## Comparison of crystals of space group Fmmm by formation energy, density and volume per atom

Runs with SevenNet-0 in SevenNet 0.13.0 give the formation energy, density and volume per atom of 15 crystals of space group Fmmm shown below. The formula alone fixes the mean atomic mass, so no calculation enters that column.

```
crystal      formation energy (eV/atom)  mean atomic mass (u)  density (g/cm³)  volume per atom (Å³)
YScAl2N4                         −1.352                 30.48              4.6                  11.0
Fe2Ru                             0.169                 70.92              9.8                  12.0
CaSbBr                           −1.190                 80.58              4.4                  30.3
FeMo2                            −0.058                 82.58              9.6                  14.3
Zr2Mo                             0.084                 92.80              7.6                  20.4
Cs2NiPd2Se4                      −0.728                 94.80              5.3                  29.5
SrSbBr                           −1.275                 96.43              4.6                  34.6
Rb2Pt3S4                         −0.734                 98.27              6.0                  27.0
Cs2Pd3Se4                        −0.756                100.11              5.4                  30.6
GaTlTeS                          −0.026                108.44              6.4                  28.3
BaSbBr                           −1.365                113.00              4.8                  38.9
WMo2                             −0.022                125.25             13.0                  16.1
Ta2Mo                            −0.157                152.62             14.5                  17.4
Ta2W                             −0.112                181.91             17.2                  17.6
Re2W                              0.016                185.42             19.9                  15.4
```

Crystals with a higher formation energy tend to have a higher density as well. Not every pair follows the rule. The formation energy of Zr2Mo is higher than that of Ta2W, 0.084 eV/atom against −0.112 eV/atom, yet its density, 7.6 g/cm³, is lower than that of Ta2W, 17.2 g/cm³. CaSbBr and BaSbBr likewise go against the tendency. The formation energy of CaSbBr is higher (−1.190 eV/atom against −1.365 eV/atom), while its density is lower (4.4 g/cm³ against 4.8 g/cm³ for BaSbBr). The series CaSbBr 4.4 g/cm³, SrSbBr 4.6 g/cm³, BaSbBr 4.8 g/cm³ shows the density increasing steadily down the group. Of the crystals listed, 3 contain tungsten. Their mean density is 16.7 g/cm³, that of the others 6.9 g/cm³. At the top in density stands Re2W with 19.9 g/cm³, at the bottom CaSbBr with 4.4 g/cm³.